The volume per atom, phonon-limited resistivity at 300 K and electron–phonon coupling constant given here for 6 crystals that contain vanadium are calculated values, obtained with r2SCAN in the unnamed code.

```
crystal	structure	volume per atom (Å³)	resistivity from phonons at 300 K (μΩ cm)	electron–phonon coupling λ
VGe	P2_13	14.19	31	0.339
TiV2N	P4/nmm	11.62	40	0.528
Ti2VC3	Immm	9.68	29	0.558
TiV2Si6	C222	12.96	19	0.234
V3Ir	Pm-3n	13.45	16	0.223
TiVMoC2	R3m	11.12	20	0.345
```

With 14.19 Å³, the volume per atom of VGe is the largest in the table. That of Ti2VC3, 9.68 Å³, is the smallest. As a rule, crystals whose electron–phonon coupling constant is larger have a smaller volume per atom. An exception is formed by VGe and TiV2Si6: VGe has the larger electron–phonon coupling constant (0.339 against 0.234), yet its volume per atom is larger (14.19 Å³ against 12.96 Å³). VGe and TiVMoC2 are nearly alike in electron–phonon coupling constant (0.339 and 0.345) yet differ clearly in volume per atom (14.19 Å³ and 11.12 Å³).